**Computed shear modulus and density across crystals of space group P3m1 that contain selenium**

The shear modulus and density of 14 crystals of space group P3m1 that contain selenium were computed in MACE 0.3.16 at the MACE-MPA-0 level and are listed here.

| crystal | shear modulus (GPa) | density (g/cm³) |
|---|---|---|
| CdHgSeS | 13.7 | 6.1 |
| MgCd2SeS2 | 15.0 | 4.1 |
| Zn2Hg2SeS3 | 19.9 | 6.0 |
| ZnHg3Se2S2 | 12.9 | 6.8 |
| Zn2SeO | 16.3 | 5.3 |
| Hg6TeSe4S | 13.0 | 7.4 |
| Zn5CdSe3S3 | 25.6 | 4.7 |
| Mg4TeSe2S | 15.8 | 3.1 |
| TlAgSe2 | 8.1 | 6.4 |
| GaAuSe2 | 7.5 | 6.7 |
| MgCd3Se4 | 14.1 | 4.8 |
| Mg2Zn2SeS3 | 24.0 | 3.2 |
| BeCdSeS | 22.9 | 4.5 |
| Mg2SeS | 16.8 | 2.6 |

Hg6TeSe4S has the highest density, 7.4 g/cm³, while Mg2SeS has the lowest, 2.6 g/cm³. Crystals with a higher density mostly have a lower shear modulus. Compare Zn2Hg2SeS3 with MgCd2SeS2: the density is 6.0 g/cm³ against 4.1 g/cm³, while the shear modulus is 19.9 GPa against 15.0 GPa, so Zn2Hg2SeS3 has the higher shear modulus despite the higher density. A mean density of 3.6 g/cm³ holds for the 5 crystals that contain magnesium. The remaining ones average 6.0 g/cm³.